None of the values below were measured. The Fermi velocity and density of states near the Fermi level of these 14 crystals with the rock-salt structure were calculated with PBEsol in Elk 10.4.9. The atoms sit where a prior relaxation with r2SCAN placed them. The mean atomic mass is not a result of the calculations. It follows directly from the chemical formula.

\begin{tabular}{lrrr}
\hline
crystal & mean Fermi velocity (×10⁵ m/s) & DOS within 0.2 eV of the Fermi level (states/eV per atom) & mean atomic mass (u) \\
\hline
InTe & 9.62 & 0.49 & 121.2 \\
YO & 8.61 & 0.40 & 52.5 \\
ZrC & 5.55 & 0.16 & 51.6 \\
HgO & 3.17 & 0.40 & 108.3 \\
InSb & 9.97 & 0.64 & 118.3 \\
YSe & 8.22 & 0.51 & 83.9 \\
SiGe & 13.83 & 0.44 & 50.4 \\
HgSe & 6.62 & 0.54 & 139.8 \\
CoO & 1.18 & 1.98 & 37.5 \\
ZnS & 3.58 & 0.25 & 48.7 \\
GeSn & 13.29 & 0.54 & 95.7 \\
HfN & 10.91 & 0.30 & 96.2 \\
PdTe & 9.31 & 0.63 & 117.0 \\
ZrN & 10.19 & 0.33 & 52.6 \\
\hline
\end{tabular}

SiGe tops the list for Fermi velocity with 13.83 ×10⁵ m/s, while CoO comes last with 1.18 ×10⁵ m/s. Set side by side, the Fermi velocities and mean atomic masses in the table do not follow each other in any obvious way.